The values in the table are not measured but calculated: minimum direct gap and ionisation energy for 11 films with (11-20) faces, obtained with LDA in CP2K. A relaxation with PBE preceded these calculations and provided the crystal structures.

| crystal | crystal structure | film | minimum direct gap (eV) | ionisation energy (eV) |
|---|---|---|---|---|
| AlGaPN(11-20) | P3m1 | 3.5 Å | 2.31 | 5.675 |
| GaAlN2(11-20) | P3m1 | 9.5 Å | 2.21 | 6.112 |
| ZnCdSe2(11-20) | R3m | 4.2 Å | 2.09 | 5.965 |
| MgZnO2(11-20) | P3m1 | 8.2 Å | 1.93 | 6.064 |
| Cd3TeSe2(11-20) | P3m1 | 6.7 Å | 1.36 | 5.678 |
| ZnCdHgS3(11-20) | P3m1 | 8.2 Å | 1.31 | 6.011 |
| AlIn2AsP2(11-20) | P3m1 | 8.3 Å | 1.31 | 5.443 |
| Cu3Ag2BrCl4(11-20) | R3m | 3.9 Å | 1.05 | 5.267 |
| InAlSb2(11-20) | P3m1 | 6.8 Å | 0.93 | 5.123 |
| MgZnCdO3(11-20) | P3m1 | 6.3 Å | 0.91 | 5.545 |
| AlGaIn2N4(11-20) | P3m1 | 5.1 Å | 0.53 | 5.519 |

On the whole, a higher ionisation energy goes with a larger minimum direct gap in this table. Not every pair follows this. Although MgZnO2(11-20) has a higher ionisation energy than AlGaPN(11-20) (6.064 eV against 5.675 eV), its minimum direct gap is smaller (1.93 eV against 2.31 eV). The ionisation energy is 5.675 eV for AlGaPN(11-20) and 5.678 eV for Cd3TeSe2(11-20), nearly the same. The minimum direct gap, however, is 2.31 eV for the first and 1.36 eV for the second.